## Calculated values of change in volume per atom and distance to the site's neighbours across point defects in crystals that contain tantalum

For 19 point defects in crystals that contain tantalum, we calculated the change in volume per atom and distance to the site's neighbours with r2SCAN+rVV10, using VASP, and the results are collected in the table below.

```
crystal      crystal structure                                            defect  change in volume (%)  mean distance to neighbours (Å)
TaWSe4                   P-6m2  25% As, +0.5% biaxial strain in the (0001) plane                 -5.44                           2.5105
TaSe2                CdI2 type     25% P, −3% biaxial strain in the (0001) plane                 -3.96                           2.4488
Ti4TaC5                   R-3m                                             20% N                 -0.93                           2.2030
TaS2                  P6_3/mmc                                            25% Cl                 -0.78                           2.5352
Ta3Nb2C5                  C2/m                                           16.7% W                 -0.69                           2.2181
TaW3Te4Se4                P3m1                        Sb-doped, cell of 36 atoms                 -0.40                           2.7602
TiTaNb2C2                 P3m1                                           16.7% W                 -0.27                           2.1125
TaNbAsP                   Pmm2                                            25% Ti                 -0.16                           2.5459
TaNb3As2P2                  Cm                                           16.7% S                 -0.16                           2.5548
TaWS4                    P-3m1                        Nb-doped, cell of 36 atoms                 -0.04                           2.4567
TaMoTeSe3                 P3m1                        Nb-doped, cell of 24 atoms                  0.02                           2.6002
HfTaSe4                  P-3m1                        Nb-doped, cell of 24 atoms                  0.03                           2.6342
Ta2Ag2Te3S3               Amm2                                          16.7% As                  0.30                           2.6820
TaMoS4                   P-6m2                                            25% As                  0.46                           2.7821
TaWSe3S                   P3m1                                            25% Nb                  1.03                           2.5336
TaNb3N4                   Fmm2                                             25% B                  3.88                           2.2653
TaReMo2S8                 Imm2                                          12.5% Sb                  4.98                           2.7818
TaWCN                     Pmm2                                            25% Si                  6.14                           2.3474
Ba2TaAlO6               P4/mmm                        Pb-doped, cell of 40 atoms                  7.19                           2.2843
```

Of all the entries, TaMoS4 with 25% As reaches the largest distance to the site's neighbours, 2.7821 Å, whereas TiTaNb2C2 with 16.7% W shows the smallest, 2.1125 Å. The data give no clear sign that the change in volume per atom depends on the distance to the site's neighbours in this set.